# Table of degree of spin polarisation near the Fermi level and maximum atomic spin moment: crystals that contain selenium

Calculated with TPSS in VASP, the degree of spin polarisation near the Fermi level and maximum atomic spin moment of 6 crystals that contain selenium are listed here. The structures used here had been relaxed with PBEsol. Mean atomic mass needs no calculation and is derived from the formula.

| crystal | structure | degree of spin polarisation (%) | max. spin moment of an atom (μB) | mean atomic mass (u) |
|---|---|---|---|---|
| VCuTeSe | Pmm2 | 99.86 | 1.988 | 80.26 |
| VSe | NiAs type | 31.01 | 1.900 | 64.96 |
| VCuSeS | Pmm2 | 99.93 | 1.900 | 56.38 |
| FeHSe2 | Cmcm | 22.95 | 0.482 | 53.70 |
| VCuSeO | Pmm2 | 65.43 | 1.743 | 52.36 |
| VAlSe2O2 | Cmmm | 61.58 | 1.516 | 44.64 |

The maximum atomic spin moment is largest for VCuTeSe and smallest for FeHSe2. Broadly, mean atomic mass rises with maximum atomic spin moment.

An exception is VCuSeO. Its maximum atomic spin moment, 1.743 μB, is larger than that of FeHSe2, 0.482 μB, but its mean atomic mass, 52.36 u, is lower than the 53.70 u of FeHSe2. For the 3 crystals that contain copper, the maximum atomic spin moment averages 1.877 μB. The remaining crystals average 1.299 μB.